Values of minimum direct gap, elastic constant C13 and elastic constant C33 for 13 crystals of space group R-3m are given below. They were computed with the unnamed plane-wave code using r2SCAN.

```
crystal   minimum direct gap (eV)  C13 (GPa)  C33 (GPa)
Li2HCl                       4.66          9         67
K4BrCl3                      5.23         14         26
SiGe4                        0.66         29        172
GePb4Te5                     0.89         33         68
SiGe                         0.82         34        185
BaHgO2                       3.08         45        140
LiRhO2                       1.88         75        172
NaCoO2                       1.88         77        246
SiC4                         3.40         81        854
Y3AlN4                       1.60         90        378
Sc3AlN4                      1.92         93        492
AlIn3N4                      1.33         97        427
Sc3InN4                      2.03         97        414
```

The 4 crystals that contain nitrogen have a mean elastic constant C13 of 94 GPa. For the others, the mean is 44 GPa. Crystals with a higher elastic constant C13 tend to have a higher elastic constant C33. Sc3InN4 and SiC4 do not follow this tendency. The elastic constant C13 of Sc3InN4 is higher (97 GPa vs. 81 GPa), yet its elastic constant C33 is lower than that of SiC4 (414 GPa vs. 854 GPa).